Let's start with the table. It has 9 crystals of space group Pm, and the volume per atom and density for each come from calculations with SevenNet-0 in SevenNet 0.13.0.

```json
[
  {"crystal": "La3Y3Ta2O14", "volume per atom (Å³)": 14.36, "density (g/cm³)": 6.67},
  {"crystal": "WSnO5", "volume per atom (Å³)": 14.27, "density (g/cm³)": 6.36},
  {"crystal": "YInO3", "volume per atom (Å³)": 13.42, "density (g/cm³)": 6.23},
  {"crystal": "AlGa2InPN3", "volume per atom (Å³)": 14.57, "density (g/cm³)": 5.05},
  {"crystal": "MgSnO2", "volume per atom (Å³)": 15.92, "density (g/cm³)": 4.56},
  {"crystal": "AlGaIn2As2P2", "volume per atom (Å³)": 24.72, "density (g/cm³)": 4.52},
  {"crystal": "Si4Sn3C", "volume per atom (Å³)": 22.38, "density (g/cm³)": 4.46},
  {"crystal": "Ge3P2N2", "volume per atom (Å³)": 16.58, "density (g/cm³)": 4.40},
  {"crystal": "AlGaSbP", "volume per atom (Å³)": 24.81, "density (g/cm³)": 4.17}
]
```

If you sort by density, the volume per atom mostly goes down, so a higher density tends to come with a smaller volume per atom. If you compare La3Y3Ta2O14 with YInO3, it goes against the trend. La3Y3Ta2O14 has the higher density (6.67 g/cm³ against 6.23 g/cm³), and still its volume per atom (14.36 Å³) is larger than that of YInO3 (13.42 Å³). Here the heavier atoms win. La3Y3Ta2O14 has a mean atomic mass of 57.7 u against 50.3 u for YInO3, and that is why it ends up denser despite its larger volume per atom. Take the 4 crystals that contain oxygen. Their mean density is 5.96 g/cm³. For the remaining crystals it's 4.52 g/cm³.